Calculations with MACE-MPA-0+D3(BJ) in MACE provide the change in volume per atom and distance to the site's neighbours of 13 point defects in crystals that contain cadmium, which are set out in the table below.

```json
[
  {"crystal": "CdS", "crystal structure": "zinc blende", "defect": "12.5% I", "change in volume (%)": 4.665, "mean distance to neighbours (Å)": 2.927},
  {"crystal": "ZnCd2SeS2", "crystal structure": "Imm2", "defect": "25% In", "change in volume (%)": 0.302, "mean distance to neighbours (Å)": 2.522},
  {"crystal": "BaSrCd4P4", "crystal structure": "C2/m", "defect": "Ge-doped, cell of 30 atoms", "change in volume (%)": 0.948, "mean distance to neighbours (Å)": 2.724},
  {"crystal": "ZrCdN2", "crystal structure": "R-3m", "defect": "O-doped, cell of 28 atoms", "change in volume (%)": -0.231, "mean distance to neighbours (Å)": 2.417},
  {"crystal": "Cd8Te3Se5", "crystal structure": "Cm", "defect": "Br-doped, cell of 32 atoms", "change in volume (%)": 1.045, "mean distance to neighbours (Å)": 2.929},
  {"crystal": "Zn3CdO4", "crystal structure": "P3m1", "defect": "8.33% Ga, +0.75% biaxial strain in the (0001) plane", "change in volume (%)": 0.657, "mean distance to neighbours (Å)": 1.904},
  {"crystal": "CdHg2Te3", "crystal structure": "C2", "defect": "8.33% Bi", "change in volume (%)": -0.124, "mean distance to neighbours (Å)": 2.802},
  {"crystal": "MgCd3Se2S2", "crystal structure": "P3m1", "defect": "Au-doped, cell of 32 atoms", "change in volume (%)": 0.094, "mean distance to neighbours (Å)": 2.587},
  {"crystal": "AlInCdO4", "crystal structure": "R3m", "defect": "Pb-doped, cell of 28 atoms", "change in volume (%)": 5.046, "mean distance to neighbours (Å)": 2.176},
  {"crystal": "Cd8Te5Se3", "crystal structure": "Pm", "defect": "6.25% In", "change in volume (%)": 0.256, "mean distance to neighbours (Å)": 2.743},
  {"crystal": "Cd4Te3Se", "crystal structure": "P-43m", "defect": "Cl-doped, cell of 32 atoms", "change in volume (%)": -1.115, "mean distance to neighbours (Å)": 2.828},
  {"crystal": "MgIn4CdO8", "crystal structure": "F-43m", "defect": "12.5% F", "change in volume (%)": 4.688, "mean distance to neighbours (Å)": 2.403},
  {"crystal": "Zn2CdHgTe2Se2", "crystal structure": "Pm", "defect": "25% Sb", "change in volume (%)": 0.796, "mean distance to neighbours (Å)": 2.976}
]
```

The change in volume per atom offers little guidance as to the distance to the site's neighbours here, since the two show no clear connection across the table. The largest distance to the site's neighbours in the table is found for Zn2CdHgTe2Se2 with 25% Sb, namely 2.976 Å, and the smallest for Zn3CdO4 with 8.33% Ga, namely 1.904 Å. Averaging the distance to the site's neighbours separately gives 2.161 Å for the 3 crystals that contain oxygen and 2.745 Å for the rest of the table.